For 8 crystals that contain platinum, we calculated the net spin moments per atom with PBE, using VASP, and collect the results here. No calculation is needed for the mean atomic mass, which the formula fixes.

| crystal | net moment per atom (μB) | mean atomic mass (u) |
|---|---|---|
| Sr2FePtO6 (P4/mmm) | 0.46 | 52 |
| MnPt3O8 (C2/m) | 0.25 | 64 |
| Fe4NiPdPt2B4 (Amm2) | 0.73 | 68 |
| CrPtO2 (C2/m) | 0.00 | 70 |
| AlFeNiPt (F-43m) | 0.83 | 84 |
| FeNi2Pt (R3m) | 1.07 | 92 |
| Co2PdPt (P4mm) | 1.11 | 105 |
| FeCo2Pt3 (Pmmm) | 1.31 | 126 |

In this set, the net spin moment per atom is largest for FeCo2Pt3 (1.31 μB) and smallest for CrPtO2 (0.00 μB). Broadly, a larger net spin moment per atom goes with a higher mean atomic mass in this set.

Sr2FePtO6 runs against this trend: its net spin moment per atom is larger than that of CrPtO2 (0.46 μB against 0.00 μB), yet its mean atomic mass, at 52 u, is lower than the 70 u of CrPtO2. For the 3 crystals that contain oxygen, the mean net spin moment per atom is 0.24 μB, compared with 1.01 μB for all other entries.